Calculations with HSE06 in VASP gave the band gaps of the 10 crystals of four elements listed here. Before these calculations, all structures had been relaxed using r2SCAN+D3(BJ). Unlike the other columns, the mean atomic mass was derived from the formula rather than calculated.

\begin{tabular}{lrr}
\hline
crystal & band gap (eV) & mean atomic mass (u) \\
\hline
Na2CaH2Cl2 (P4/mmm) & 3.8 & 23 \\
Al4TeSeS2 (P3m1) & 1.2 & 47 \\
TiSn3SeS7 (Cm) & 1.2 & 59 \\
Ga4TeSeS2 (P3m1) & 1.3 & 69 \\
WMoSeS3 (P3m1) & 1.1 & 76 \\
GeSnSe3S (Pm) & 0.8 & 77 \\
ZrSn3Se7S (Cm) & 0.9 & 86 \\
In4TeSeS2 (P3m1) & 1.0 & 91 \\
PtSnTe2S2 (P2/m) & 0.7 & 106 \\
BiSbTe2Se (R3m) & 0.5 & 133 \\
\hline
\end{tabular}

Na2CaH2Cl2 showed the largest band gap in the table (3.8 eV), while the smallest band gap, 0.5 eV, was found for BiSbTe2Se. A larger band gap mostly went together with a lower mean atomic mass. Compared with GeSnSe3S, In4TeSeS2 had a larger band gap, 1.0 eV against 0.8 eV, but a higher mean atomic mass, 91 u against 77 u, contrary to the tendency.